**Point defects in crystals that contain titanium compared by gap between filled and empty levels and maximum atomic spin moment**

Listed below are 13 point defects in crystals that contain titanium together with their gap between filled and empty levels and maximum atomic spin moment, as calculated in VASP 6.6.1 at the r2SCAN level.

| crystal | crystal structure | defect | gap between filled and empty levels (eV) | max. spin moment of an atom (μB) |
|---|---|---|---|---|
| TiO2 | P4_2/mnm | H-doped, cell of 24 atoms | 0.0 | 0.24 |
| Ti5SiN8 | I-4 | Al-doped, cell of 28 atoms | 0.0 | 0.06 |
| TiZn2O4 | P4_322 | Ti vacancy, cell of 27 atoms | 0.0 | 0.64 |
| Ba2SrTi3O9 | Amm2 | Ti vacancy (site 1 of 2), cell of 29 atoms | 0.0 | 0.56 |
| TiZnO3 | R-3 | V-doped, cell of 40 atoms | 0.0 | 0.98 |
| BaSrTi2O6 | I4mm | Fe-doped, cell of 30 atoms | 0.0 | 3.43 |
| Mg2TiSiO6 | R3 | Bi-doped, cell of 40 atoms | 0.4 | 0.14 |
| Ti3SnO8 | Immm | 3.12% N | 1.6 | 0.58 |
| Li2TiF6 | P4_2/mnm | Bi-doped, cell of 36 atoms | 0.3 | 0.24 |
| Zr2HfTiO8 | I-4 | In-doped, cell of 48 atoms | 0.0 | 0.07 |
| MgTiO3 | R-3 | 8.33% P | 1.1 | 0.38 |
| TiSi3O8 | P2/m | 6.25% N | 1.4 | 0.60 |
| TiPBr | – | P-on-Ti antisite, sheet, cell of 36 atoms | 0.2 | 0.11 |

Knowing the maximum atomic spin moment of a crystal here tells us little about its gap between filled and empty levels.